Lattice parameter a and transverse speed of sound across crystals of space group Cmmm that contain oxygen

We calculated the lattice parameter a and transverse speed of sound of 17 crystals of space group Cmmm that contain oxygen with MACE-MPA-0+D3(BJ), using MACE 0.3.16, and collected the results in the table below. The mean atomic mass is set by the formula alone, not by the calculations.

\begin{tabular}{lrrr}
\hline
crystal & a (Å) & mean atomic mass (u) & transverse speed of sound (km/s) \\
\hline
SiGeO4 & 6.0942 & 27 & 5.7 \\
VAlO4 & 6.1979 & 24 & 5.3 \\
SnSiO4 & 6.3281 & 35 & 4.8 \\
SiGe2SnO8 & 6.2487 & 35 & 4.7 \\
HfSiGe2O8 & 6.2039 & 40 & 4.5 \\
SiGeSn2O8 & 6.4077 & 39 & 4.4 \\
VGaO4 & 6.3138 & 31 & 4.1 \\
SiGe2PbO8 & 6.2776 & 42 & 4.1 \\
Zr3GeO8 & 6.7489 & 40 & 4.0 \\
KLiTa2O6 & 7.8580 & 50 & 3.9 \\
SrCaHf2O6 & 8.0040 & 58 & 3.7 \\
HfGeO4 & 6.4998 & 53 & 3.6 \\
LiTa2AgO6 & 7.7330 & 57 & 3.4 \\
TaPO4 & 6.4250 & 46 & 3.3 \\
GeTeO4 & 6.7386 & 44 & 3.1 \\
TaSbO4 & 7.0803 & 61 & 2.6 \\
ScTaN2O & 5.4396 & 54 & 2.3 \\
\hline
\end{tabular}

SiGeO4 has the highest transverse speed of sound in the table, at 5.7 km/s. ScTaN2O has the lowest transverse speed of sound, at 2.3 km/s. Crystals with a higher transverse speed of sound tend to have a lower mean atomic mass. Compare SrCaHf2O6 and GeTeO4. The transverse speed of sound is 3.7 km/s for SrCaHf2O6 and 3.1 km/s for GeTeO4, so SrCaHf2O6 has the higher transverse speed of sound. Still, its mean atomic mass of 58 u is higher than the 44 u of GeTeO4.